Using optB86b-vdW in VASP, the densities of states near the Fermi level were calculated for 6 crystals that contain nitrogen, and the results are tabulated below. The crystal structures had been relaxed beforehand with PBEsol. The mean atomic mass is fixed by the formula and does not depend on the calculations.

| crystal | structure | mean atomic mass (u) | DOS within 0.2 eV of the Fermi level (states/eV per atom) |
|---|---|---|---|
| GaBiN2 | R-3m | 76.7 | 0.08 |
| TaNbN2 | Pmm2 | 75.5 | 0.06 |
| Ti2MoN3 | P-3m1 | 39.0 | 0.51 |
| Ti2MoCN2 | Imm2 | 38.6 | 0.42 |
| Ti2VCN2 | Imm2 | 31.1 | 0.46 |
| ScN | rock salt | 29.5 | 0.03 |

The highest density of states near the Fermi level belongs to Ti2MoN3 and the lowest density of states near the Fermi level to ScN. Sorting by mean atomic mass does not bring the density of states near the Fermi level into any clear order. Crystals that contain titanium (3 in the table) average 0.46 states/eV per atom in density of states near the Fermi level, and the rest 0.06 states/eV per atom.